Listed below are 10 crystals that contain germanium together with their formation energies, as obtained from calculations with PBEsol in GPAW. Mean atomic masses are also listed. They follow from the formula of each crystal rather than from the calculations.

```
crystal              mean atomic mass (u)  formation energy (eV/atom)
Ti3Ta3SiGe2 (P-62m)                    96                       −0.58
Ni3PtGe4 (Cmmm)                        83                       −0.12
NiRuGe4 (R-3m)                         75                       −0.17
CoPd3Si2Ge2 (Pm)                       72                       −0.53
Si4Ge7Sn3 (Cm)                         70                        0.06
Si3Ge13 (Cm)                           64                        0.02
Fe3Ge (Cu3Au type)                     60                       −0.13
MnGe3S4 (Pmmm)                         50                       −0.32
GeSnO4 (P-4m2)                         43                       −1.49
ZnGeN2 (P2_1/c)                        42                       −0.22
```

Within this set, the mean atomic mass shows no evident dependence on the formation energy. The formation energy ranges from −1.49 eV/atom for GeSnO4 to 0.06 eV/atom for Si4Ge7Sn3.